# Computed ionisation energy and band gap of selected films that contain chlorine

The ionisation energy and band gap of 18 films that contain chlorine were calculated with PBE, using CP2K 2026.2, and are collected in the table. Structural relaxation preceded the calculations and was carried out with PBEsol.

```
crystal	crystal structure	film	ionisation energy (eV)	band gap (eV)
Li2BrCl(11-20)	P3m1	8.0 Å	7.41	5.33
LaCl3(0001)	P6_3/m	4.3 Å	8.35	5.20
Li4BrCl3(010)	C2/m	3.6 Å	7.03	5.06
RbCl(001)	rock salt	9.8 Å	5.96	4.81
RbK5Cl6(010)	C2/m	20.0 Å	5.83	4.40
NaCl(110)	rock salt	11.9 Å	6.30	4.32
Na4TlBrCl4(11-20)	R-3m	4.1 Å	6.32	4.18
GaCl2(001)	Pnna	4.7 Å	6.85	4.13
BaCSNCl(010)	P2_1/m	11.4 Å	5.57	3.92
BaHCl(100)	P4/nmm	4.3 Å	5.39	3.86
Rb2CdCl4(100)	I4/mmm	10.4 Å	6.30	3.35
ZnCl2(100)	Pna2_1	9.6 Å	7.10	3.24
Rb4HCl3(110)	P4/mmm	6.5 Å	3.97	3.13
Na3Ag2Cl5(010)	Immm	5.5 Å	5.33	2.34
CuCl(10-10)	wurtzite	9.7 Å	5.38	1.26
Si3GeCl(010)	–	13 Å, H-capped, Cl at the surface	5.77	0.66
PbHCl(11-20)	P6_3/mmc	5.9 Å	4.11	0.63
Si2Ge2Cl(010)	–	13 Å, H-capped, Cl at the surface	5.66	0.37
```

Across the table, band gap and ionisation energy tend to increase together: crystals with a larger band gap mostly have a higher ionisation energy. RbK5Cl6(010) and ZnCl2(100) run counter to this trend. The band gap is 4.40 eV for RbK5Cl6(010) and 3.24 eV for ZnCl2(100), whereas the ionisation energy is 5.83 eV and 7.10 eV, so that the ionisation energy of RbK5Cl6(010) is lower despite its larger band gap. With 8.35 eV, LaCl3(0001) shows the highest ionisation energy of the crystals listed, whereas Rb4HCl3(110) shows the lowest ionisation energy, 3.97 eV. The 3 crystals that contain hydrogen have a mean ionisation energy of 4.49 eV, the others one of 6.34 eV.